The table below lists 9 point defects in crystals that contain selenium with their change in volume per atom, substitution energy and maximum gap near the Fermi level. All values were calculated with rVV10 in the unnamed plane-wave code.

```json
[
  {"crystal": "Sb2TeSe2", "crystal structure": "R3m", "defect": "As-doped, cell of 35 atoms", "change in volume (%)": -0.7, "substitution energy (eV)": 1.2, "max. gap near the Fermi level (eV)": 0.3},
  {"crystal": "HfSe2", "crystal structure": "CdI2 type", "defect": "La-doped, cell of 27 atoms", "change in volume (%)": 2.9, "substitution energy (eV)": 0.1, "max. gap near the Fermi level (eV)": 0.6},
  {"crystal": "SiSe2", "crystal structure": "Ibam", "defect": "V-doped, cell of 36 atoms", "change in volume (%)": -0.2, "substitution energy (eV)": -0.2, "max. gap near the Fermi level (eV)": 0.7},
  {"crystal": "WMo3Te4Se4", "crystal structure": "P3m1", "defect": "S-doped, cell of 36 atoms", "change in volume (%)": -1.2, "substitution energy (eV)": -1.2, "max. gap near the Fermi level (eV)": 0.4},
  {"crystal": "MoSe2", "crystal structure": "P6_3/mmc", "defect": "Hf-doped, cell of 24 atoms", "change in volume (%)": 1.8, "substitution energy (eV)": -0.5, "max. gap near the Fermi level (eV)": 0.5},
  {"crystal": "GeSe", "crystal structure": "Pnma", "defect": "Zn-doped, cell of 32 atoms", "change in volume (%)": 0.6, "substitution energy (eV)": -0.2, "max. gap near the Fermi level (eV)": 0.9},
  {"crystal": "Bi4Se3S3", "crystal structure": "Pm", "defect": "Pb-doped, cell of 40 atoms", "change in volume (%)": 0.2, "substitution energy (eV)": 0.5, "max. gap near the Fermi level (eV)": 1.1},
  {"crystal": "WMo3Te6Se2", "crystal structure": "Imm2", "defect": "As-doped, cell of 24 atoms", "change in volume (%)": -0.8, "substitution energy (eV)": 1.1, "max. gap near the Fermi level (eV)": 0.4},
  {"crystal": "InSe", "crystal structure": "P6_3/mmc", "defect": "Ta-doped, cell of 32 atoms", "change in volume (%)": -1.6, "substitution energy (eV)": 4.3, "max. gap near the Fermi level (eV)": 0.2}
]
```

Crystals with a larger maximum gap near the Fermi level mostly have a larger change in volume per atom as well. An exception: Pb-doped Bi4Se3S3 has a maximum gap near the Fermi level of 1.1 eV and La-doped HfSe2 one of 0.6 eV, so the maximum gap near the Fermi level of Pb-doped Bi4Se3S3 is larger. Even so, the change in volume per atom of Pb-doped Bi4Se3S3 (0.2 %) is smaller than that of La-doped HfSe2 (2.9 %). Of all crystals here, Ta-doped InSe comes out with the smallest maximum gap near the Fermi level, 0.2 eV. At the other end is Pb-doped Bi4Se3S3, with 1.1 eV. Splitting the table helps here: the 3 crystals that contain tellurium have an average maximum gap near the Fermi level of 0.4 eV, the other crystals one of 0.7 eV.

Each defect is neutral, and its energy assumes that atoms are exchanged with the pure elements.